Films with (10-10) faces: minimum direct gap, electron affinity and ionisation energy

The table lists minimum direct gap, electron affinity and ionisation energy for 8 films with (10-10) faces, all computed with PW91 in GPAW 26.7.0. All structures had been relaxed with PBE before these runs.

| crystal | crystal structure | film | minimum direct gap (eV) | electron affinity (eV) | ionisation energy (eV) |
|---|---|---|---|---|---|
| CdZnS2(10-10) | P6_3mc | 10.4 Å | 1.21 | 4.6 | 5.8 |
| Al2GaB3P3N3(10-10) | P31m | 14.3 Å | 1.35 | 3.6 | 4.9 |
| Ga5InAs3P3(10-10) | P31m | 6.0 Å | 1.39 | 4.5 | 5.5 |
| Al4InN5(10-10) | – | 14 Å, In at the surface | 0.71 | 4.0 | 4.7 |
| MgTe(10-10) | wurtzite | 12.0 Å | 2.42 | 3.4 | 5.9 |
| CdTe(10-10) | wurtzite | 4.0 Å | 1.87 | 3.5 | 5.4 |
| AlN(10-10) | – | 14 Å, Al at the surface | 2.81 | 3.0 | 5.7 |
| ZnTe(10-10) | wurtzite | 3.8 Å | 2.08 | 3.4 | 5.5 |

Crystals with a larger electron affinity mostly have a smaller minimum direct gap. CdZnS2(10-10) and Al4InN5(10-10) go against this: CdZnS2(10-10) has the larger electron affinity (4.6 eV vs 4.0 eV), yet its minimum direct gap is larger (1.21 eV vs 0.71 eV).

For the 3 entries that contain tellurium, the minimum direct gap averages 2.12 eV. The remaining ones average 1.49 eV. AlN(10-10) tops the table in minimum direct gap with 2.81 eV, while Al4InN5(10-10) sits at the bottom with 0.71 eV.